**Densities of states near the Fermi level of crystals that contain ruthenium**

For 15 crystals that contain ruthenium we calculated the densities of states near the Fermi level with r2SCAN in VASP, and the table collects those values. The structures weren't relaxed again. They had been relaxed with PBE before. Unlike the other values, the mean atomic mass doesn't come from a calculation. The formula fixes it.

| crystal | structure | DOS within 0.2 eV of the Fermi level (states/eV per atom) | mean atomic mass (u) |
|---|---|---|---|
| Ni2PtRuSi4 | Pm | 0.3 | 65.7 |
| LuRu5 | P6/mmm | 1.0 | 113.4 |
| NbAlRu2 | Heusler | 0.0 | 80.5 |
| Al4CuRu | I422 | 0.5 | 45.4 |
| Ru6GePb | P-6m2 | 0.9 | 110.8 |
| Ba2TiRuO6 | Amm2 | 0.1 | 52.0 |
| Al2FeRuO6 | C2/m | 0.5 | 30.7 |
| TiAlRu2 | P4/mmm | 0.6 | 69.2 |
| CoPdRuSi6 | I4mm | 0.4 | 48.3 |
| TaNbRu2 | P4/mmm | 0.8 | 119.0 |
| Ru3Re | P6_3/mmc | 0.7 | 122.4 |
| TaRuN | P4/nmm | 0.6 | 98.7 |
| TaNb2Ru3 | P4/mmm | 1.0 | 111.7 |
| Ba2VRuO6 | P4/mmm | 0.2 | 52.3 |
| Ti2Al3Ru3 | P-4m2 | 0.5 | 60.0 |

Averaged over the 3 crystals that contain oxygen, the density of states near the Fermi level is 0.3 states/eV per atom, while the others come to 0.6 states/eV per atom. Now compare mean atomic mass with density of states near the Fermi level: crystals with a higher mean atomic mass mostly have a higher density of states near the Fermi level too. If you compare NbAlRu2 with Al4CuRu, it goes against the trend. NbAlRu2 has the higher mean atomic mass (80.5 u against 45.4 u), and still its density of states near the Fermi level (0.0 states/eV per atom) is lower than that of Al4CuRu (0.5 states/eV per atom).